Crystals that contain tellurium compared by mean nearest-neighbour distance, density of states near the Fermi level, Fermi velocity and density

Here we compare 8 crystals that contain tellurium. For each one the table gives the mean nearest-neighbour distance, density of states near the Fermi level, Fermi velocity and density. The values come from PBE calculations in Quantum ESPRESSO.

```
crystal  structure  mean nearest-neighbour distance (Å)  DOS within 0.2 eV of the Fermi level (states/eV per atom)  mean Fermi velocity (×10⁵ m/s)  density (g/cm³)
HgTe     rock salt                                 3.07                                                        0.6                            7.65             9.45
RhTe     rock salt                                 2.75                                                        0.9                            6.53             9.21
NiTe2    CdI2 type                                 2.61                                                        0.6                            5.48             7.47
In2TeO        R-3m                                 2.70                                                        0.4                            4.90             7.04
Zr2TeN      P4/mmm                                 2.69                                                        0.8                            5.85             6.88
AsTe     NiAs type                                 2.99                                                        0.6                            8.44             6.39
CdSnTeS     P4/mmm                                 2.90                                                        0.2                            7.40             5.97
LiGaTeS       P3m1                                 2.66                                                        0.2                            4.78             4.68
```

The density and the density of states near the Fermi level tend to rise together. A higher density usually goes with a higher density of states near the Fermi level. An exception is HgTe against Zr2TeN. Its density is higher (9.45 g/cm³ against 6.88 g/cm³), yet its density of states near the Fermi level is lower (0.6 states/eV per atom against 0.8 states/eV per atom).

In2TeO and AsTe also break the trend. In2TeO has the higher density, 7.04 g/cm³ against 6.39 g/cm³. Yet its density of states near the Fermi level is lower than that of AsTe, 0.4 states/eV per atom against 0.6 states/eV per atom. At the top of the density scale stands HgTe, with 9.45 g/cm³. At the bottom stands LiGaTeS, with 4.68 g/cm³.